For 6 crystals of space group F-43m, I calculated the lattice parameter a and bulk modulus with SevenNet-l3i5+D3(BJ), using SevenNet 0.13.0. The values are collected below.

```
crystal      a (Å)  bulk modulus (GPa)
GeCO4       7.1396              162.12
BaNaHfNbO6  8.1845              172.91
Al2CO       9.0099              151.40
CsRbNaScF6  8.7679               38.23
BaSrZrTiO6  8.1612              163.78
TiSiO4      7.9374              106.51
```

Of the crystals listed, BaNaHfNbO6 has the highest bulk modulus, at 172.91 GPa, while CsRbNaScF6 has the lowest, at 38.23 GPa. The lattice parameter a does not follow the bulk modulus in any recognisable pattern here.